### Point defects in crystals that contain calcium, calculated maximum atomic spin moment and gap between filled and empty levels

We ran HSEsol calculations in VASP for 6 point defects in crystals that contain calcium and report their maximum atomic spin moment and gap between filled and empty levels in the following table. Before these calculations, the structures had been relaxed with r2SCAN.

| crystal | crystal structure | defect | max. spin moment of an atom (μB) | gap between filled and empty levels (eV) |
|---|---|---|---|---|
| CaCrF4 | I4/mcm | Cr vacancy, cell of 23 atoms | 3.734 | 2.910 |
| Ca2Mg4Bi3As | P3m1 | Bi vacancy (site 3 of 3), cell of 29 atoms | 0.027 | 0.000 |
| CaMg3H8 | Immm | H vacancy (next to 1 Ca, 1 H and 2 Mg), cell of 23 atoms | 0.139 | 0.692 |
| CaSO4 | Cmcm | Ca vacancy, cell of 47 atoms | 0.256 | 0.087 |
| Ca2NbBiO6 | Amm2 | W-doped, cell of 40 atoms | 0.692 | 1.910 |
| SrCaTi2O6 | I-42m | Ti vacancy, cell of 39 atoms | 0.438 | 0.326 |

The largest gap between filled and empty levels belongs to the Cr vacancy in CaCrF4, at 2.910 eV. The smallest belongs to the Bi vacancy in Ca2Mg4Bi3As, at 0.000 eV. The maximum atomic spin moment and the gap between filled and empty levels broadly follow each other in this table: where one is larger, the other is mostly larger. An example that does not fit is the Ca vacancy in CaSO4, whose maximum atomic spin moment (0.256 μB) is larger than that of the H vacancy in CaMg3H8 (0.139 μB), although its gap between filled and empty levels (0.087 eV) is smaller than that of the H vacancy in CaMg3H8 (0.692 eV).